In this exercise we work with 13 crystals that contain niobium, whose mean nearest-neighbour distance and formation energy were computed at the PBE level in GPAW. Mean atomic masses need no calculation of this kind, since they follow from the formula.

```json
[
  {"crystal": "Hf2Nb", "structure": "P-3m1", "mean nearest-neighbour distance (Å)": 2.9429, "mean atomic mass (u)": 150, "formation energy (eV/atom)": 0.1545},
  {"crystal": "TaNb3Co12", "structure": "P4/mmm", "mean nearest-neighbour distance (Å)": 2.5686, "mean atomic mass (u)": 73, "formation energy (eV/atom)": -0.1938},
  {"crystal": "Ta2NbGe6", "structure": "C222", "mean nearest-neighbour distance (Å)": 2.6830, "mean atomic mass (u)": 99, "formation energy (eV/atom)": -0.2764},
  {"crystal": "HfTa2NbAl2Co6", "structure": "P3m1", "mean nearest-neighbour distance (Å)": 2.5116, "mean atomic mass (u)": 87, "formation energy (eV/atom)": -0.3622},
  {"crystal": "Nb4Ir3P8", "structure": "P-4m2", "mean nearest-neighbour distance (Å)": 2.4838, "mean atomic mass (u)": 80, "formation energy (eV/atom)": -0.4924},
  {"crystal": "NbSi2", "structure": "P6_422", "mean nearest-neighbour distance (Å)": 2.5892, "mean atomic mass (u)": 50, "formation energy (eV/atom)": -0.5626},
  {"crystal": "TaNbP4", "structure": "Cm", "mean nearest-neighbour distance (Å)": 2.4683, "mean atomic mass (u)": 66, "formation energy (eV/atom)": -0.7262},
  {"crystal": "Nb5MoN6", "structure": "Amm2", "mean nearest-neighbour distance (Å)": 2.1926, "mean atomic mass (u)": 54, "formation energy (eV/atom)": -0.9930},
  {"crystal": "Ta2NbN3", "structure": "R32", "mean nearest-neighbour distance (Å)": 2.2309, "mean atomic mass (u)": 83, "formation energy (eV/atom)": -1.1480},
  {"crystal": "TiNbN2", "structure": "I4_1/amd", "mean nearest-neighbour distance (Å)": 2.1377, "mean atomic mass (u)": 42, "formation energy (eV/atom)": -1.3570},
  {"crystal": "NbVW2O8", "structure": "Cmm2", "mean nearest-neighbour distance (Å)": 1.9638, "mean atomic mass (u)": 53, "formation energy (eV/atom)": -2.1799},
  {"crystal": "TaNb3O8", "structure": "Cmmm", "mean nearest-neighbour distance (Å)": 2.0272, "mean atomic mass (u)": 49, "formation energy (eV/atom)": -2.5515},
  {"crystal": "Na2TaNbO6", "structure": "R-3", "mean nearest-neighbour distance (Å)": 2.0801, "mean atomic mass (u)": 42, "formation energy (eV/atom)": -2.5723}
]
```

Next, set mean nearest-neighbour distance against formation energy. On the whole, the crystals with a larger mean nearest-neighbour distance are those with a higher formation energy. Against the tendency, NbSi2 combines a larger mean nearest-neighbour distance than HfTa2NbAl2Co6 (2.5892 Å against 2.5116 Å) with a formation energy that is lower (−0.5626 eV/atom against −0.3622 eV/atom).